We calculated the band gap and ionisation energy of 10 films that contain tellurium with PBE, using SIESTA 5.4.2. The results are listed below. Structure relaxation was done separately, with PBEsol, before these runs.

```
crystal            crystal structure    film  band gap (eV)  ionisation energy (eV)
HgTe(10-10)                 wurtzite   8.0 Å            1.0                    4.94
Cd3HgTe3Se(11-20)                R3m   9.1 Å            1.4                    5.19
MgHg4Te5(100)                  I-4m2   6.9 Å            1.2                    4.91
Cd5TeSe2S2(100)                I-4m2   4.3 Å            1.9                    5.36
MnZnTe2(11-20)                   R3m   6.5 Å            0.2                    4.52
MgZnHgTe3(100)                  Imm2   4.5 Å            2.2                    5.20
Zn5TeSe2S2(11-20)                R3m   4.0 Å            3.2                    5.66
Mn3Cd2Te5(11-20)                 R3m   4.5 Å            0.5                    4.59
CdHg2Te3(11-20)                 P3m1   4.6 Å            1.9                    5.13
Pb3Te2Se(001)                   Immm  13.4 Å            0.4                    4.48
```

Zn5TeSe2S2(11-20) has the highest ionisation energy in the table, 5.66 eV, and Pb3Te2Se(001) has the lowest ionisation energy, 4.48 eV. Crystals with a higher ionisation energy mostly have a larger band gap as well. HgTe(10-10) and MgHg4Te5(100) go against this tendency. HgTe(10-10) has the higher ionisation energy (4.94 eV against 4.91 eV), yet its band gap is smaller: 1.0 eV against 1.2 eV.